# Crystals that contain scandium: transverse speed of sound, density and longitudinal speed of sound

For 11 crystals that contain scandium I have put together the transverse speed of sound, density and longitudinal speed of sound below. None of these numbers are measured. They come from LDA calculations run in GPAW 26.7.0.

| crystal | structure | transverse speed of sound (km/s) | density (g/cm³) | longitudinal speed of sound (km/s) |
|---|---|---|---|---|
| ScAlN2 | R-3m | 6.267 | 4.37 | 10.4 |
| ScGaN2 | R-3m | 4.762 | 5.89 | 8.5 |
| ScInN2 | P4/mmm | 4.326 | 6.76 | 7.4 |
| LaSc3P4 | Pm-3m | 3.747 | 4.14 | 6.4 |
| LaScAlBiO6 | R3 | 3.407 | 7.32 | 6.1 |
| ScAlCu2 | Heusler | 3.117 | 5.94 | 5.9 |
| Sc4SbAs3 | Pm-3m | 3.159 | 5.36 | 5.5 |
| ScInCu2 | Heusler | 2.651 | 7.87 | 5.0 |
| Sc4Sb3As | Pm-3m | 2.762 | 5.70 | 4.9 |
| YSc3Pt4Sb4 | P-43m | 2.466 | 9.86 | 4.6 |
| YScTa2O8 | P2 | 2.495 | 7.53 | 4.4 |

The density and the transverse speed of sound mostly move in opposite directions here, with a higher density usually meaning a lower transverse speed of sound. Compare ScInN2 with Sc4SbAs3: the density is 6.76 g/cm³ for ScInN2 and 5.36 g/cm³ for Sc4SbAs3, so ScInN2 has the higher density. Even so, its transverse speed of sound of 4.326 km/s is higher than the 3.159 km/s of Sc4SbAs3.